### Computed values of Young's modulus, Poisson's ratio and mean nearest-neighbour distance for crystals that contain tellurium

In the table that follows, 6 crystals that contain tellurium are listed together with their Young's modulus, Poisson's ratio and mean nearest-neighbour distance, as calculated with PBE in Quantum ESPRESSO.

\begin{tabular}{lrrrr}
\hline
crystal & structure & Young's modulus (GPa) & Poisson's ratio & mean nearest-neighbour distance (Å) \\
\hline
K3NaTe2 & P-4m2 & 16 & 0.3150 & 3.451 \\
RbKLa2Te4 & C2/m & 35 & 0.2601 & 3.348 \\
MgZn2CdTe4 & P3m1 & 42 & 0.3177 & 2.735 \\
GeTe & R3m & 57 & 0.2043 & 2.849 \\
Sn3PbTe4 & Pm-3m & 65 & 0.2317 & 3.224 \\
BeTe & zinc blende & 99 & 0.2117 & 2.453 \\
\hline
\end{tabular}

At one end of the range lies K3NaTe2, with a mean nearest-neighbour distance of 3.451 Å, and at the other end lies BeTe, with a mean nearest-neighbour distance of 2.453 Å. In general, a larger mean nearest-neighbour distance is accompanied by a lower Young's modulus, although the relation is not strict. Comparison of Sn3PbTe4 with MgZn2CdTe4 shows a departure from this pattern. The mean nearest-neighbour distance of Sn3PbTe4 is larger (3.224 Å compared with 2.735 Å), whereas its Young's modulus is higher (65 GPa compared with 42 GPa).